### Crystals that contain magnesium, calculated band gap on the k-point mesh, formation energy and maximum atomic spin moment

The following table gives band gap on the k-point mesh, formation energy and maximum atomic spin moment for 10 crystals that contain magnesium. These are calculated values, obtained with VASP at the PBE+U level. Gaps under 0.1 eV are given as zero.

| crystal | gap on the k-point mesh (eV) | formation energy (eV/atom) | max. spin moment of an atom (μB) |
|---|---|---|---|
| K2MgNiF6 (P4/mmm) | 5.93 | -3.12 | 1.8 |
| Mg2Nb2NiO8 (C2/c) | 3.32 | -2.81 | 1.8 |
| Mg4FeO5 (C2/m) | 2.88 | -2.75 | 3.7 |
| Mg2V2CoO8 (Cmce) | 2.52 | -2.49 | 2.7 |
| MgV8Fe3O16 (P-4m2) | 1.14 | -2.38 | 3.7 |
| MgTi2Ni2O8 (Cmce) | 0.00 | -2.38 | 1.5 |
| Eu4Mg3Ga2Sn3 (P6_3/mmc) | 0.00 | -0.34 | 6.8 |
| GdMg3Ni8 (R3m) | 0.00 | -0.28 | 6.9 |
| Gd2Mg2Al (Fdd2) | 0.00 | -0.11 | 7.1 |
| Eu6Mg5C (R-3c) | 0.00 | 0.07 | 6.8 |

The data suggest that the maximum atomic spin moment is generally larger for crystals with a higher formation energy. This does not hold for every pair. MgTi2Ni2O8 has the higher formation energy (-2.38 eV/atom against -2.75 eV/atom for Mg4FeO5), yet its maximum atomic spin moment is smaller: 1.5 μB against 3.7 μB. At the top of the range for maximum atomic spin moment is Gd2Mg2Al, with 7.1 μB. At the bottom is MgTi2Ni2O8, with 1.5 μB.

These results say nothing about whether every crystal listed can be synthesised. Some are known only from calculation.